## Calculated substitution energy and distance to the site's neighbours of calcium-doped crystals

For 6 calcium-doped crystals, the substitution energy and distance to the site's neighbours were calculated with PET-OMat-S using UPET, and the results are collected in the following table.

| crystal | crystal structure | defect | substitution energy (eV) | mean distance to neighbours (Å) |
|---|---|---|---|---|
| Mg3B2O6 | Pnnm | Ca-doped, cell of 44 atoms | -0.2 | 2.29 |
| ScIn3O6 | R3 | Ca-doped, cell of 40 atoms | 3.0 | 2.32 |
| LiTaO3 | R3c | Ca-doped, cell of 40 atoms | -1.1 | 2.37 |
| Ba3SrNb2O9 | P-3m1 | Ca-doped, cell of 30 atoms | 0.9 | 2.93 |
| BaSrPt2As2 | P-3m1 | Ca-doped, cell of 24 atoms | 0.2 | 3.41 |
| SrAl4 | I4/mmm | Ca-doped, cell of 25 atoms | 0.2 | 3.48 |

The two ends of the range in substitution energy are marked by Ca-doped ScIn3O6, with 3.0 eV, and by Ca-doped LiTaO3, with -1.1 eV. Here the substitution energy varies without any evident dependence on the distance to the site's neighbours. Defect energies are stated for neutral defects, with atoms exchanged with the pure elements.